For 6 crystals that contain hydrogen, the volume per atom and density were calculated with PBE using VASP 6.6.1, and the values are given below.

```
crystal  structure  volume per atom (Å³)  density (g/cm³)
ZrHCl4       F-43m                 20.08             3.23
CuBiH3        R-3c                 12.92             7.08
MoH3        P6_322                  6.85             6.00
BeHN2         R-3m                  6.09             2.59
NaAs3H4       R-3m                 14.12             3.70
Li2H        P4/mmm                 11.23             0.73
```

The density ranges from 0.73 g/cm³ for Li2H to 7.08 g/cm³ for CuBiH3. No consistent trend of the volume per atom with the density could be identified in the table. It is used throughout that the density is the ratio of the mean atomic mass to the volume per atom. With these quantities in u and Å³, the ratio is converted to g/cm³ by a factor of 1.6605.